Outward shift of the neighbours, defect formation energy and maximum shift of a host atom computed for a set of indium vacancies

Below are the calculated outward shift of the neighbours, defect formation energy and maximum shift of a host atom of 6 indium vacancies. The calculations used PBE as implemented in GPAW.

```json
[
  {"crystal": "In5CuO8", "crystal structure": "F-43m", "defect": "In vacancy (4-fold site), cell of 27 atoms", "mean outward shift of neighbours (Å)": 0.14, "defect formation energy (eV)": 5.371, "max. shift of a host atom (Å)": 0.141},
  {"crystal": "LiInTe2", "crystal structure": "I-42d", "defect": "In vacancy, cell of 31 atoms", "mean outward shift of neighbours (Å)": -0.13, "defect formation energy (eV)": 3.783, "max. shift of a host atom (Å)": 0.142},
  {"crystal": "AlInCu2Se4", "crystal structure": "I-4", "defect": "In vacancy, cell of 31 atoms", "mean outward shift of neighbours (Å)": -0.17, "defect formation energy (eV)": 2.300, "max. shift of a host atom (Å)": 0.178},
  {"crystal": "In4As3P", "crystal structure": "R3m", "defect": "In vacancy (site 4 of 4), cell of 31 atoms", "mean outward shift of neighbours (Å)": -0.23, "defect formation energy (eV)": 3.337, "max. shift of a host atom (Å)": 0.247},
  {"crystal": "Sr2GaIn2Pb", "crystal structure": "P3m1", "defect": "In vacancy (next to 3 Pb), cell of 23 atoms", "mean outward shift of neighbours (Å)": -0.44, "defect formation energy (eV)": 0.258, "max. shift of a host atom (Å)": 0.443},
  {"crystal": "AlInB2P4", "crystal structure": "R3m", "defect": "In vacancy, cell of 31 atoms", "mean outward shift of neighbours (Å)": -0.52, "defect formation energy (eV)": -0.403, "max. shift of a host atom (Å)": 0.727}
]
```

On the whole, outward shift of the neighbours and defect formation energy rise together in this table: where the outward shift of the neighbours is larger, the defect formation energy is mostly higher too. A departure from this pattern is seen for the In vacancy in AlInCu2Se4 and the In vacancy in In4As3P. Their outward shifts of the neighbours are -0.17 Å and -0.23 Å, so the In vacancy in AlInCu2Se4 has the larger outward shift of the neighbours, but the defect formation energies are 2.300 eV and 3.337 eV, so the defect formation energy of the In vacancy in AlInCu2Se4 is lower. The highest defect formation energy in the table belongs to the In vacancy in In5CuO8 (5.371 eV), the lowest to the In vacancy in AlInB2P4 (-0.403 eV).